## Calculated defect formation energy and maximum shift of a host atom of copper interstitials in crystals that contain sulfur

The following table summarizes the defect formation energy and maximum shift of a host atom of 7 copper interstitials in crystals that contain sulfur, as calculated with the unnamed code at the PBE+D3(BJ) level.

| crystal | crystal structure | defect | defect formation energy (eV) | max. shift of a host atom (Å) |
|---|---|---|---|---|
| W2SeS3 | P3m1 | Cu interstitial, +1% biaxial strain in the (0001) plane, cell of 25 atoms | 2.0 | 0.229 |
| In4TeSeS2 | P3m1 | Cu interstitial, −1.5% biaxial strain in the (0001) plane, cell of 33 atoms | 1.3 | 0.306 |
| TaWSe3S | P3m1 | Cu interstitial, cell of 25 atoms | 0.6 | 0.119 |
| TaMoSe2S2 | P-6m2 | Cu interstitial, cell of 25 atoms | 0.1 | 0.239 |
| VWS4 | P-6m2 | Cu interstitial, cell of 25 atoms | 0.0 | 0.212 |
| GeSn2Se5S | Cm | Cu interstitial, cell of 37 atoms | −0.1 | 0.270 |
| NbSeS | P3m1 | Cu interstitial, cell of 37 atoms | −0.5 | 0.286 |

Among the crystals considered, the Cu interstitial in W2SeS3 has the highest defect formation energy, at 2.0 eV, while the lowest defect formation energy, −0.5 eV, is obtained for the Cu interstitial in NbSeS. The maximum shift of a host atom does not vary in any systematic way with the defect formation energy for these crystals. The defects are considered in the neutral state, with energies given for exchange of atoms with the pure elements.